**Crystals of two elements: density of states near the Fermi level and density**

This entry covers 14 crystals of two elements. Their density of states near the Fermi level and density were calculated with r2SCAN, using the unnamed code. The column of mean atomic mass comes from the formula, not from the calculations.

```
crystal  structure  DOS within 0.2 eV of the Fermi level (states/eV per atom)  mean atomic mass (u)  density (g/cm³)
SnC7            Cm                                                       0.21                 25.35            4.025
Al7Ni       I4/mmm                                                       0.30                 30.95            3.462
Al3Co     P6_3/mmc                                                       0.17                 34.97            4.222
SrB2        P6/mmm                                                       0.45                 36.41            4.327
MnSi2       I4/mcm                                                       0.50                 37.04            5.016
ZrH       P4_2/mmc                                                       0.45                 46.12            5.839
BaMg4       I4/mmm                                                       0.77                 46.91            2.421
NbSi2       P6_422                                                       0.35                 49.69            5.668
SiGe          Iba2                                                       0.07                 50.36            4.268
Ba3Ni         Cmmm                                                       0.78                117.67            3.961
PtSe2         Pnnm                                                       0.50                117.67            9.300
Nb4W3         R-3m                                                       0.89                131.88           12.460
Hf3Ge        Pm-3n                                                       1.08                152.03           12.714
GaRe3        Pm-3n                                                       0.71                157.09           17.881
```

The density of states near the Fermi level is highest for Hf3Ge, with 1.08 states/eV per atom. It is lowest for SiGe, with 0.07 states/eV per atom. Crystals with a higher mean atomic mass mostly have a higher density of states near the Fermi level as well. The tendency has exceptions. SiGe has a higher mean atomic mass than SrB2, at 50.36 u against 36.41 u. Yet its density of states near the Fermi level is lower, at 0.07 states/eV per atom against 0.45 states/eV per atom. Likewise, NbSi2 has a higher mean atomic mass than MnSi2, at 49.69 u compared with 37.04 u. Its density of states near the Fermi level of 0.35 states/eV per atom is nevertheless lower than the 0.50 states/eV per atom of MnSi2. The mean density of states near the Fermi level is 0.31 states/eV per atom for the 3 crystals that contain silicon. It is 0.57 states/eV per atom for the remaining ones.